For 20 films with (010) faces, the surface energy and mean nearest-neighbour distance were determined by calculation. The method was PBE and the code was VASP 6.6.1.

\begin{tabular}{lrrrr}
\hline
crystal & crystal structure & film & surface energy (J/m²) & mean nearest-neighbour distance (Å) \\
\hline
LiBC5(010) & Amm2 & 3.8 Å & 3.477 & 1.46 \\
W4Mo(010) & Fmmm & 4.5 Å & 3.015 & 2.60 \\
W2Mo(010) & Fmmm & 4.5 Å & 2.956 & 2.60 \\
NbW2Mo3(010) & Cmm2 & 4.5 Å & 2.760 & 2.57 \\
TiMoP2(010) & Imm2 & 8.3 Å & 2.450 & 2.42 \\
HfPtSi(010) & Pnma & 3.9 Å & 1.997 & 2.56 \\
PtIrSi2(010) & P2\_1/m & 5.4 Å & 1.801 & 2.37 \\
NiPdSi2(010) & Pmc2\_1 & 11.9 Å & 1.698 & 2.35 \\
Al2O3(010) & Pnnm & 9.7 Å & 1.566 & 1.72 \\
AlBN2(010) & Cm & 6.8 Å & 1.399 & 1.57 \\
TiPdSi2(010) & P2\_1/m & 5.3 Å & 1.359 & 2.45 \\
LuTaO4(010) & C2/c & 10.9 Å & 1.323 & 1.94 \\
Al6Co(010) & Immm & 7.5 Å & 1.134 & 2.51 \\
ZrSn2(010) & Fddd & 9.7 Å & 1.049 & 2.96 \\
YNbO4(010) & C2/c & 16.6 Å & 0.995 & 1.95 \\
MoAsP(010) & Cmc2\_1 & 11.6 Å & 0.950 & 2.39 \\
PdGe(010) & Pnma & 3.6 Å & 0.877 & 2.55 \\
Li2PdO2(010) & Immm & 3.8 Å & 0.598 & 1.94 \\
Sb2Te2Se(010) & Cm & 6.3 Å & 0.338 & 2.78 \\
BaSb2(010) & C2/m & 12.9 Å & 0.325 & 3.13 \\
\hline
\end{tabular}

For the crystals listed, knowledge of the mean nearest-neighbour distance gives little indication of the surface energy. Averaged over the 3 crystals that contain tungsten, the surface energy is 2.910 J/m². For the other crystals the mean is 1.373 J/m².